The table below lists the calculated bulk modulus and volume per atom of 15 crystals of three elements. All values were obtained with PET-OMAD-S in UPET 0.3.1.

```
crystal,structure,bulk modulus (GPa),volume per atom (Å³)
TaSiC2,I-42d,210.0,12.1
ZrGeO4,I-4m2,177.7,12.4
Y3TiN4,Pm-3m,170.4,13.1
YScN2,R3m,126.3,16.0
InB3As4,P-43m,102.6,17.0
GaBAs2,R3m,87.8,18.0
MgTiS3,R-3,76.8,18.7
LaAg3Si2,P6/mmm,92.7,18.9
Cu2BiSb,P-6m2,80.4,19.8
Si2Ge3Sn,Cmc2_1,65.9,23.3
AuRhPb4,I422,74.0,23.4
AlIn5P6,P-4m2,67.2,24.5
K4H3Cl,Pm-3m,18.7,25.9
BaZrSe3,Pnma,46.5,26.6
HfSnSe4,I-4,12.6,30.5
```

The bulk modulus ranges from 12.6 GPa for HfSnSe4 to 210.0 GPa for TaSiC2. Crystals with a higher bulk modulus tend, on the whole, to have a smaller volume per atom. The tendency does not hold everywhere. For LaAg3Si2, the bulk modulus is 92.7 GPa, above the 87.8 GPa of GaBAs2, but the volume per atom of LaAg3Si2, 18.9 Å³, is larger than that of GaBAs2, 18.0 Å³.